Listed below are 8 crystals that contain antimony with their density, band gap and volume per atom, calculated in Quantum ESPRESSO at the PBE+D3 level. The calculations do not determine the mean atomic mass, which the formula gives.

```
crystal   structure  density (g/cm³)  band gap (eV)  volume per atom (Å³)  mean atomic mass (u)
Mg3Sb2        Pn-3m              3.7          0.410                 28.65                 63.29
Al2SbAs       P-4m2              4.0          0.711                 26.20                 62.66
Al2GaSb3       P3m1              4.6          0.475                 29.54                 81.49
GaBSbN        P-6m2              4.9          0.000                 18.27                 54.08
Ga2SbAs        P3m1              5.3          0.000                 26.23                 84.03
InBSbN        P-6m2              5.4          0.000                 20.16                 65.35
SbI2         I4/mmm              6.1          0.000                 33.94                125.19
Sb2Te3         R-3m              6.4          0.000                 32.45                125.26
```

Of all entries, SbI2 has the largest volume per atom (33.94 Å³) and GaBSbN the smallest volume per atom (18.27 Å³). Crystals with a higher mean atomic mass tend to have a larger volume per atom. Compared with Mg3Sb2, Ga2SbAs has a higher mean atomic mass (84.03 u against 63.29 u) but a volume per atom that is smaller (26.23 Å³ against 28.65 Å³). This pair runs against the tendency.